LDA calculations performed in the unnamed code provide the density of states at the Fermi level and volume per atom of the 6 crystals that contain tantalum collected here. Unlike the other columns, the mean atomic mass is determined by the formula alone and was not calculated.

| crystal | structure | DOS at the Fermi level (states/eV per atom) | mean atomic mass (u) | volume per atom (Å³) |
|---|---|---|---|---|
| Ta2Si | I4/mcm | 0.5 | 130.0 | 15.493 |
| Ta2SeS3 | P3m1 | 0.8 | 89.5 | 18.490 |
| TaGe | zinc blende | 0.8 | 126.8 | 23.502 |
| Ta2Te3Se | P3m1 | 0.8 | 137.3 | 23.719 |
| TaSiGe | I4mm | 0.3 | 93.9 | 14.837 |
| Ta2SeO3 | P3m1 | 1.3 | 81.5 | 13.815 |

A larger volume per atom is, for most entries, accompanied by a higher mean atomic mass. Ta2SeS3 and Ta2Si run counter to this tendency. With 18.490 Å³, Ta2SeS3 has a larger volume per atom than Ta2Si with 15.493 Å³, but a lower mean atomic mass: 89.5 u compared with 130.0 u. The largest volume per atom in the table belongs to Ta2Te3Se (23.719 Å³), the smallest volume per atom to Ta2SeO3 (13.815 Å³).